12 crystals of three elements listed. Their densities of states near the Fermi level were calculated with PW91, run in FLEUR. Geometry came from an earlier relaxation with r2SCAN, not with the method used here. Not computed: mean atomic mass. It is fixed by the formula.

```
crystal   structure  DOS within 0.2 eV of the Fermi level (states/eV per atom)  mean atomic mass (u)
InBSb2          R3m                                                      0.173                 92.29
ZnAg6Sn        Pmm2                                                      0.335                103.91
VBC2           P3m1                                                      0.350                 21.44
Ta2NbSi6       C222                                                      0.358                 69.26
LaPd2Sb2     P4/nmm                                                      0.381                119.05
GaPt6Sb      P4/mmm                                                      0.403                170.25
TaBC2          P3m1                                                      0.442                 53.95
Ti2SnC     P6_3/mmc                                                      0.473                 56.61
GaPt6Bi      P4/mmm                                                      0.492                181.15
CuPbTe2      P4/mmm                                                      0.661                131.49
NbMo3N4      P4/mmm                                                      0.693                 54.60
TiSiN         I-4m2                                                      0.741                 29.99
```

TiSiN has the highest density of states near the Fermi level in the table, 0.741 states/eV per atom. InBSb2 has the lowest, 0.173 states/eV per atom. Sorting by mean atomic mass says little about density of states near the Fermi level here. Split the table. The 3 crystals that contain antimony have a mean density of states near the Fermi level of 0.319 states/eV per atom. The remaining ones have 0.505 states/eV per atom. TaBC2 and NbMo3N4 barely differ in mean atomic mass (53.95 u, 54.60 u). In density of states near the Fermi level they are well apart (0.442 states/eV per atom, 0.693 states/eV per atom).